This table covers 14 crystals of space group Fm-3m. The columns give lattice parameter a and density of states near the Fermi level, calculated with PW91 in VASP.

\begin{tabular}{lrr}
\hline
crystal & a (Å) & DOS within 0.2 eV of the Fermi level (states/eV per atom) \\
\hline
Hf3Sn & 7.024 & 1.6 \\
Zr3Sn & 7.088 & 1.5 \\
Ti3Sn & 6.601 & 1.2 \\
AlRu3 & 6.086 & 1.0 \\
AlFe3 & 5.731 & 0.9 \\
GaFe3 & 5.747 & 0.9 \\
YSn3 & 7.655 & 0.7 \\
Ni3Sn & 5.942 & 0.7 \\
YAl3 & 6.871 & 0.6 \\
Li3Cd & 6.650 & 0.5 \\
Li3Zn & 6.410 & 0.5 \\
Li3Ag & 6.465 & 0.4 \\
YCd3 & 7.189 & 0.3 \\
AlAg3 & 6.509 & 0.3 \\
\hline
\end{tabular}

The density of states near the Fermi level varies without clear relation to the lattice parameter a. For Ti3Sn and Li3Cd, the lattice parameter a is close: 6.601 Å and 6.650 Å. The density of states near the Fermi level, however, is 1.2 states/eV per atom for Ti3Sn and 0.5 states/eV per atom for Li3Cd. Series with one element moving down a group: Ti3Sn 1.2 states/eV per atom, Zr3Sn 1.5 states/eV per atom, Hf3Sn 1.6 states/eV per atom. The density of states near the Fermi level rises at each step.